## Crystals that contain cadmium compared by mean nearest-neighbour distance, band gap and density

The mean nearest-neighbour distance, band gap and density of 18 crystals that contain cadmium were calculated with r2SCAN, using VASP, and are collected in the table.

```
crystal    structure  mean nearest-neighbour distance (Å)  band gap (eV)  density (g/cm³)
CdPb5Te6        C2/m                                 3.16            0.6             7.83
Cd3Te2Se        C2/m                                 2.92            0.0             7.02
ZnCd2O3         C2/m                                 2.10            0.0             6.99
CdSn2Te3       P-3m1                                 3.12            0.0             6.56
CdSnSe2       P4/mmm                                 2.92            0.0             6.48
CdTe          P3_121                                 2.87            0.6             6.33
CaIn10Cd      P6/mmm                                 3.16            0.0             6.28
ZnCd2Te3       I-4m2                                 2.75            1.3             5.65
Cd6Te5Se        P31m                                 2.77            1.1             5.64
Cr2CdSe4      spinel                                 2.56            0.8             5.60
MgCdO2            Cm                                 2.02            1.4             5.04
Y2CdSe4       spinel                                 2.73            1.1             4.98
Mg2CdN2        P-3m1                                 2.18            0.9             4.97
CdCl2         rutile                                 2.62            3.1             3.98
KYCdN2         P-4m2                                 2.46            0.4             3.97
K3MgCd2F9      P-3m1                                 2.25            4.9             3.89
MgZn2CdS4       Amm2                                 2.38            2.4             3.79
Ca2CdH6       I4/mmm                                 2.08            0.3             3.22
```

ZnCd2O3 and Ca2CdH6 have nearly the same mean nearest-neighbour distance (2.10 Å and 2.08 Å) but clearly different densities (6.99 g/cm³ and 3.22 g/cm³). On the whole, the density is higher where the mean nearest-neighbour distance is larger. The tendency does not hold for Y2CdSe4 and ZnCd2O3. Although Y2CdSe4 has the larger mean nearest-neighbour distance of the two (2.73 Å, 2.10 Å), its density of 4.98 g/cm³ is lower than the 6.99 g/cm³ of ZnCd2O3.